**Exercise: mean nearest-neighbour distance and Fermi velocity for a set of crystals of the NiAs type**

The table below lists the mean nearest-neighbour distance and Fermi velocity of 7 crystals of the NiAs type, all calculated with PBEsol in ABINIT 10.8.3.

```
crystal,mean nearest-neighbour distance (Å),mean Fermi velocity (×10⁵ m/s)
BP,2.16,10.49
GaP,2.56,7.55
MoN,2.16,6.99
AlP,2.52,5.80
NbN,2.19,4.71
CrS,2.37,2.83
TiS,2.45,2.77
```

Knowing the Fermi velocity of a crystal in this table tells us little about its mean nearest-neighbour distance. A tidy trend appears in BP 2.16 Å, AlP 2.52 Å, GaP 2.56 Å, where the mean nearest-neighbour distance goes up with each step down the group.